Below are the effective hole mass and elastic constant C33 of 9 crystals of space group P4mm, obtained from PBEsol calculations in GPAW 26.7.0.

| crystal | hole mass (mₑ) | C33 (GPa) |
|---|---|---|
| Cs2Mg2SbP | 0.6 | 26.09 |
| Na2Zn2SeC | 0.8 | 34.46 |
| HfTiPb2O6 | 0.5 | 148.92 |
| Y2ScInN4 | 0.4 | 297.30 |
| PbTiO3 | 0.5 | 51.28 |
| Sr2H2BrCl | 0.8 | 47.43 |
| Na2Mg2SbP | 0.5 | 62.44 |
| Rb2Mg2SbP | 0.5 | 33.95 |
| TiSnO3 | 0.5 | 56.62 |

Ordered by effective hole mass, the crystals fall roughly into the reverse order of elastic constant C33. One departure from this trend concerns Sr2H2BrCl and Rb2Mg2SbP. Although the effective hole mass of Sr2H2BrCl is larger (0.8 mₑ versus 0.5 mₑ), its elastic constant C33 is higher (47.43 GPa versus 33.95 GPa). No crystal in the table exceeds Y2ScInN4 in elastic constant C33, at 297.30 GPa, and none falls below Cs2Mg2SbP, at 26.09 GPa.